Computed values for point defects in crystals that contain oxygen: change in volume per atom and maximum gap near the Fermi level

The table summarizes BEEF-vdW results from VASP for the change in volume per atom and maximum gap near the Fermi level of 7 point defects in crystals that contain oxygen.

```
crystal	crystal structure	defect	change in volume (%)	max. gap near the Fermi level (eV)
MgAl2O4	Cmcm	S-doped, cell of 70 atoms	2.47	3.840
SiO2	P3_221	Pd-doped, cell of 54 atoms	1.78	3.723
Ba3SiO5	I4/mcm	S-doped, cell of 36 atoms	4.41	3.709
ZnSiO3	R-3	B-doped, cell of 40 atoms	0.05	3.092
LaGaO3	R-3c	Sn-doped, cell of 40 atoms	3.51	2.808
WO3	P4/nmm	25% Bi	4.61	0.628
SnO2	Pbcn	Si-doped, cell of 24 atoms	7.78	0.414
```

The maximum gap near the Fermi level and the change in volume per atom tend to run counter to each other, with a larger maximum gap near the Fermi level generally accompanied by a smaller change in volume per atom. S-doped MgAl2O4 does not fit this tendency: its maximum gap near the Fermi level is larger than that of B-doped ZnSiO3 (3.840 eV against 3.092 eV), yet its change in volume per atom is larger (2.47 % against 0.05 %). At one end of the range sits S-doped MgAl2O4, with a maximum gap near the Fermi level of 3.840 eV. At the other end is Si-doped SnO2, with 0.414 eV. The 3 crystals that contain silicon have a mean maximum gap near the Fermi level of 3.508 eV, compared with 1.922 eV for the rest.